**Point defects in crystals that contain nickel, density of states near the Fermi level, change in volume per atom and distance to the site's neighbours**

We ran PBEsol calculations in VASP 6.6.1 for 11 point defects in crystals that contain nickel. The table gives the resulting density of states near the Fermi level, change in volume per atom and distance to the site's neighbours for each of them.

```
crystal    crystal structure                                             defect  DOS within 0.4 eV of the Fermi level (states/eV per atom)  change in volume (%)  mean distance to neighbours (Å)
KNi2Se2               I4/mmm                         Rb-doped, cell of 25 atoms                                                      1.052                 1.228                           3.6242
Al3InNi4               Im-3m                         Sn-doped, cell of 32 atoms                                                      0.447                -0.025                           2.5231
FeNiAs4                 R-3m                         Ge-doped, cell of 24 atoms                                                      0.570                -0.406                           2.4785
NiBi               NiAs type                                             25% Sb                                                      0.615                -2.679                           2.6425
NiPdGe                P4/nmm                                           12.5% Co                                                      0.205                -0.135                           2.4320
Ni4Si3Ge                  R3                                           12.5% Fe                                                      0.364                -1.384                           2.5763
Ni3Cu3Sn2              P-6m2                                           11.1% Co                                                      0.584                -0.745                           2.6193
FeNi3                 P4/mmm  12.5% Ga, +2.4% biaxial strain in the (001) plane                                                      0.866                 0.145                           2.5118
Ni2Pd                   Immm                                             10% Pt                                                      1.486                 2.841                           2.6140
ZrAlNi                 P-62m                                           16.7% Au                                                      0.655                 2.911                           2.5925
Co3Ni3Sb2               P4mm                                           8.33% Cu                                                      0.866                 0.410                           2.6041
```

On the whole, a higher density of states near the Fermi level tends to come with a larger change in volume per atom. NiBi with 25% Sb and NiPdGe with 12.5% Co go against this tendency. With a density of states near the Fermi level of 0.615 states/eV per atom, NiBi with 25% Sb is above NiPdGe with 12.5% Co (0.205 states/eV per atom), while the change in volume per atom of NiBi with 25% Sb, -2.679 %, is smaller than that of NiPdGe with 12.5% Co, -0.135 %.

Compare Rb-doped KNi2Se2 with ZrAlNi with 16.7% Au as well: with 1.052 states/eV per atom against 0.655 states/eV per atom, Rb-doped KNi2Se2 has the higher density of states near the Fermi level, but with 1.228 % against 2.911 %, its change in volume per atom is smaller. The highest density of states near the Fermi level in the table belongs to Ni2Pd with 10% Pt, with 1.486 states/eV per atom, and the lowest to NiPdGe with 12.5% Co, with 0.205 states/eV per atom.